**The density and bulk modulus of crystals of three elements**

This table gathers the density and bulk modulus of 10 crystals of three elements, all computed at the PET-OMAD-S level with UPET.

```
crystal                    density (g/cm³)  bulk modulus (GPa)
WMoC (I-4m2)                         13.19              285.63
Pd2SnBi (P-6m2)                      10.75              104.00
TaNb3N4 (C2)                         10.03              300.25
TaNbSe3 (P2_1/m)                      8.67               84.71
Ta2PbO6 (P-31m)                       8.54               97.93
BaSnO3 (cubic perovskite)             7.19              145.73
TlAgSe2 (I-42d)                       6.88               47.84
Ti2MoN3 (P-3m1)                       6.84              284.54
Y3GaN4 (P-4m2)                        5.09              120.63
Sc3GaN4 (Cmmm)                        5.03              200.61
```

The bulk modulus ranges from 47.84 GPa for TlAgSe2 to 300.25 GPa for TaNb3N4. No consistent connection between bulk modulus and density can be read from these values.